Data set: band gaps of crystals that contain sulfur

We calculate the band gaps of 12 crystals that contain sulfur with HSE06+D3(BJ), running VASP 6.6.1, and collect the results in this table. All structures use geometries that r2SCAN+D3(BJ) relaxed beforehand. We derive the mean atomic mass from the chemical formula, not from the calculations.

| crystal | structure | mean atomic mass (u) | band gap (eV) |
|---|---|---|---|
| WSnS4 | Cm | 72 | 0.00 |
| NbTeS | P2/m | 84 | 0.00 |
| V2WSe4S2 | P3m1 | 74 | 0.72 |
| AsS | NiAs type | 53 | 0.00 |
| ZrS3 | P2_1/m | 47 | 1.99 |
| In5BiS9 | Cm | 71 | 1.98 |
| AsS | wurtzite | 53 | 0.00 |
| TaNbS4 | Pm | 67 | 0.00 |
| ZrSn2Se2S4 | C2/m | 68 | 1.02 |
| BeS | zinc blende | 21 | 4.07 |
| BeS | NiAs type | 21 | 2.26 |
| BeS | wurtzite | 21 | 4.61 |

Averaged over the 3 crystals that contain beryllium, the band gap comes to 3.65 eV. The other crystals give a mean of 0.63 eV. In most cases, a crystal whose band gap is larger has a lower mean atomic mass. Compare In5BiS9 with AsS (NiAs type): In5BiS9 has a larger band gap (1.98 eV against 0.00 eV), and still its mean atomic mass is higher (71 u against 53 u).